Distance to the site's neighbours and change in volume per atom across a set of point defects in crystals that contain bismuth

Using UPET 0.3.1 at the PET-OMat-S level, we computed the distance to the site's neighbours and change in volume per atom of 11 point defects in crystals that contain bismuth. The table collects these results.

```
crystal    crystal structure                      defect  mean distance to neighbours (Å)  change in volume (%)
InAu2Bi                P-6m2  Cd-doped, cell of 32 atoms                           2.9635                 -0.26
In7Au4Bi                Amm2                    14.3% Sn                           2.9455                  0.63
PdBi               NiAs type                    6.25% Sb                           2.7606                 -0.57
LaFe2BiO6                 R3  Co-doped, cell of 30 atoms                           1.9731                 -2.45
LiBiO3                   R3c  Hf-doped, cell of 40 atoms                           2.0957                 -0.73
Li7BiO6                   R3   N-doped, cell of 28 atoms                           2.1074                  1.37
Bi2TeO2               I4/mmm                       10% P                           2.6543                  5.68
LuBi               rock salt                    12.5% Hf                           3.0476                 -2.26
InBi                  P4/nmm                      25% Ge                           3.5193                 -0.53
BaPd2BiSb               Pmm2                    12.5% Au                           2.8630                  0.91
Si3Bi2O9              P6_3/m  Sb-doped, cell of 28 atoms                           2.0475                 -0.13
```

No crystal in the table exceeds Bi2TeO2 with 10% P in change in volume per atom (5.68 %), and none falls below Co-doped LaFe2BiO6 (-2.45 %). In this table the change in volume per atom and the distance to the site's neighbours show no clear relation to each other.